**A computational survey of minimum direct gap, mean nearest-neighbour distance and surface energy in films that contain cadmium**

For 8 films that contain cadmium, the table lists the minimum direct gap, mean nearest-neighbour distance and surface energy as computed with PBEsol. I ran all calculations in VASP.

```
crystal            crystal structure    film  minimum direct gap (eV)  mean nearest-neighbour distance (Å)  surface energy (J/m²)
Cs2MgCdBr6(10-10)              P-3m1   6.6 Å                    3.517                               2.8583                  0.087
CaCd2C3N6(010)                  C2/m  16.0 Å                    2.633                               1.5073                  0.466
Mg2ZnCdO4(110)                  P4mm   8.8 Å                    1.811                               2.0944                  0.640
MgCdSe2(110)                   I-42d  17.0 Å                    1.774                               2.5630                  0.421
ZnCd2Te2Se(11-20)               P3m1   6.6 Å                    1.499                               2.5997                  0.311
CdS(110)                 zinc blende  12.5 Å                    1.472                               2.4850                  0.425
Cd3TeSeS(100)                   Imm2   6.5 Å                    1.241                               2.5800                  0.348
CdSb(010)                       Pbca   4.1 Å                    1.208                               2.7660                  0.349
```

In these data, knowing the minimum direct gap of a crystal says little about its mean nearest-neighbour distance. I find a mean minimum direct gap of 2.367 eV for the 3 crystals that contain magnesium, and of 1.611 eV for all others. The minimum direct gap ranges from 1.208 eV for CdSb(010) to 3.517 eV for Cs2MgCdBr6(10-10).